Below, 8 films with (100) faces that contain lead are listed together with their mean nearest-neighbour distance and surface energy. All values were computed in GPAW with PBE.

```
crystal	crystal structure	film	mean nearest-neighbour distance (Å)	surface energy (J/m²)
Si2PbC3(100)	Imm2	6.5 Å	1.896	2.0
CaPbB4C4(100)	I422	8.1 Å	1.723	1.9
Hf2SiPb(100)	Pmn2_1	4.0 Å	2.764	1.1
LiBe2GePb(100)	P4/nmm	3.9 Å	2.398	0.5
CdPb2As2(100)	Cmc2_1	6.7 Å	2.758	0.4
AuRhPb4(100)	I422	10.7 Å	2.864	0.4
SnPbSe2(100)	P4/nmm	6.5 Å	2.733	0.3
K2PbPCl(100)	Cmmm	9.8 Å	2.944	0.1
```

Surface energy and mean nearest-neighbour distance are negatively correlated in this set: crystals whose surface energy is higher mostly have a smaller mean nearest-neighbour distance. The trend does not hold for Hf2SiPb(100) and SnPbSe2(100). Although the surface energy of Hf2SiPb(100), 1.1 J/m², is higher than that of SnPbSe2(100), 0.3 J/m², the mean nearest-neighbour distance of Hf2SiPb(100) (2.764 Å) is larger than that of SnPbSe2(100) (2.733 Å).